Films that contain silicon compared by mean nearest-neighbour distance and work function

The table below lists the mean nearest-neighbour distance and work function of 14 films that contain silicon, all calculated with r2SCAN in the unnamed plane-wave code.

| crystal | crystal structure | film | mean nearest-neighbour distance (Å) | work function (eV) |
|---|---|---|---|---|
| Co3Ni5Pt2Si20(11-20) | – | 9 Å, Pt at the surface | 2.31 | 4.935 |
| NiPtSiGe(010) | P2_1/m | 3.5 Å | 2.27 | 4.713 |
| Ni3Si(311) | Cu3Au type | 6.3 Å | 2.26 | 4.769 |
| MoSiC2(11-20) | P6_3mc | 4.6 Å | 1.86 | 4.722 |
| RuSi(001) | P2_13 | 21.3 Å | 2.38 | 4.645 |
| SrSi2(001) | P4_332 | 6.5 Å | 2.62 | 3.403 |
| AlPd4Si3(001) | – | 12 Å, Al at the surface | 2.42 | 4.095 |
| ZrTiSi2(010) | Pmc2_1 | 5.1 Å | 2.51 | 3.918 |
| BaSi2(11-20) | CdI2 type | 6.1 Å | 2.77 | 3.102 |
| CaCo2Si2(100) | I4/mmm | 11.5 Å | 2.38 | 4.085 |
| TiSiGe(100) | C2/c | 10.6 Å | 2.55 | 4.283 |
| MoSiGe(110) | I4mm | 9.2 Å | 2.55 | 4.192 |
| W3Si3Ge2Sn(110) | – | 14 Å, Sn at the surface | 2.59 | 4.468 |
| TaSi2(11-20) | P6_222 | 8.7 Å | 2.53 | 4.170 |

Crystals with a larger mean nearest-neighbour distance tend to have a smaller work function. The tendency does not hold everywhere. Compared with CaCo2Si2(100), W3Si3Ge2Sn(110) has a larger mean nearest-neighbour distance (2.59 Å against 2.38 Å) but a larger work function (4.468 eV against 4.085 eV).

The 3 crystals that contain nickel have a mean work function of 4.806 eV, while the rest average 4.098 eV. No crystal here exceeds Co3Ni5Pt2Si20(11-20) in work function, which reaches 4.935 eV, and none falls below BaSi2(11-20), at 3.102 eV.